Table of density and mean nearest-neighbour distance for crystals of two elements

Here are 7 crystals of two elements with their density and mean nearest-neighbour distance. The values were calculated with SevenNet-l3i5, using SevenNet. I should add that the mean atomic mass was not calculated in the runs. You get it from the formula alone.

| crystal | structure | density (g/cm³) | mean atomic mass (u) | mean nearest-neighbour distance (Å) |
|---|---|---|---|---|
| TiO2 | P3_121 | 2.188 | 26.6 | 1.82 |
| CuBr | wurtzite | 5.153 | 71.7 | 2.46 |
| HfSe2 | I4_1/amd | 6.914 | 112.1 | 2.66 |
| Gd2O3 | C2/m | 8.152 | 72.5 | 2.29 |
| Cu3Pt | R-3m | 12.142 | 96.4 | 2.58 |
| IrSi | P2_13 | 13.554 | 110.2 | 2.52 |
| Ru3W | P6_3/mmc | 13.995 | 121.8 | 2.71 |

- Of the crystals in the table, Ru3W has the largest mean nearest-neighbour distance (2.71 Å) and TiO2 the smallest mean nearest-neighbour distance (1.82 Å).
- As a rough guide, the crystals whose mean atomic mass is higher are mostly also the ones whose mean nearest-neighbour distance is larger.
- Compare Gd2O3 with CuBr: the mean atomic mass is 72.5 u for Gd2O3 and 71.7 u for CuBr, so Gd2O3 has the higher mean atomic mass. Even so, its mean nearest-neighbour distance of 2.29 Å is smaller than the 2.46 Å of CuBr.